**Crystals of space group P-6m2 compared by Fermi velocity, c-axis Drude plasma energy, c-axis product of resistivity and mean free path and phonon-limited resistivity at 300 K**

This table contains calculated values of Fermi velocity, c-axis Drude plasma energy, c-axis product of resistivity and mean free path and phonon-limited resistivity at 300 K for 17 crystals of space group P-6m2. All calculations were done in the unnamed plane-wave code using PBEsol.

```
crystal  mean Fermi velocity (×10⁵ m/s)  c-axis Drude plasma energy (eV)  c-axis product of resistivity and mean free path (×10⁻¹⁶ Ω m²)  resistivity from phonons at 300 K (μΩ cm)
Mo2AlC                              3.6                             2.41                                                          30.221                                       25.5
Nb2SiC                              3.1                             2.56                                                          29.406                                       47.5
TaMoC2                              3.7                             3.04                                                          18.995                                       30.0
ZrMoC2                              4.3                             3.99                                                          16.560                                       29.0
InAu2Sb                             9.6                             5.74                                                          15.153                                       14.2
InCu2Sb                            10.0                             5.96                                                          14.548                                        7.1
Mo2GeC                              4.4                             4.98                                                           9.892                                       21.1
AlCu3                               8.5                             7.42                                                           9.651                                        4.2
W2SiB                               3.8                             5.50                                                           8.306                                       38.1
AlWC2                               7.9                             7.02                                                           8.193                                        8.4
ZrNbN2                              4.3                             5.44                                                           8.097                                       23.6
CuPt3                               4.3                             5.70                                                           7.836                                        8.2
Ti2CN                               4.5                             5.89                                                           7.398                                       18.1
Pd3Pt                               2.5                             5.06                                                           6.771                                       18.1
ZrHfN2                              4.9                             7.12                                                           6.507                                       14.8
Pt3Ir                               3.1                             6.21                                                           6.447                                       21.5
V2CN                                4.2                             7.23                                                           4.153                                       13.9
```

Of all crystals in the table, Nb2SiC has the highest phonon-limited resistivity at 300 K, at 47.5 μΩ cm. AlCu3 has the lowest, at 4.2 μΩ cm. There is a tendency for the phonon-limited resistivity at 300 K to be lower in crystals whose c-axis Drude plasma energy is higher. This does not hold for ZrHfN2 and CuPt3: ZrHfN2 has the higher c-axis Drude plasma energy of the two, 7.12 eV compared with 5.70 eV, while its phonon-limited resistivity at 300 K of 14.8 μΩ cm is higher than the 8.2 μΩ cm of CuPt3. W2SiB and Mo2AlC also deviate from the trend: W2SiB has the higher c-axis Drude plasma energy (5.50 eV against 2.41 eV), but its phonon-limited resistivity at 300 K is higher (38.1 μΩ cm against 25.5 μΩ cm). The 3 crystals that contain copper have a mean phonon-limited resistivity at 300 K of 6.5 μΩ cm. For the others, the mean is 23.1 μΩ cm.